## Summary of mean nearest-neighbour distance, surface energy, minimum direct gap and ionisation energy for films that contain zirconium

Listed here are 8 films that contain zirconium with their mean nearest-neighbour distance, surface energy, minimum direct gap and ionisation energy, all calculated at the r2SCAN level using the unnamed code.

```
crystal,crystal structure,film,mean nearest-neighbour distance (Å),surface energy (J/m²),minimum direct gap (eV),ionisation energy (eV)
ZrTiO4(100),Pmma,5.8 Å,1.92,0.916,3.0,6.7
Ba2ZrO4(100),I4/mmm,6.3 Å,2.24,1.041,2.9,3.7
SrZrTiPbO6(100),I-4,8.6 Å,2.05,1.173,2.9,6.0
ZrO2(100),P4_2/nmc,10.8 Å,2.03,1.258,4.0,6.1
ZrGeO4(010),Cmmm,16.7 Å,1.93,1.285,1.6,7.4
Sr2ZrSnO6(100),P4/mbm,11.6 Å,2.12,1.297,3.0,6.2
ZrZnN2(11-20),P3m1,8.2 Å,1.97,1.620,2.5,4.5
ZrHfC2(10-10),R-3m,3.8 Å,2.16,2.899,0.6,3.7
```

In most cases a crystal with a higher ionisation energy has a smaller mean nearest-neighbour distance. Compare Sr2ZrSnO6(100) and ZrZnN2(11-20): 6.2 eV against 4.5 eV for the ionisation energy, but 2.12 Å against 1.97 Å for the mean nearest-neighbour distance, so the mean nearest-neighbour distance of Sr2ZrSnO6(100) is larger despite its higher ionisation energy.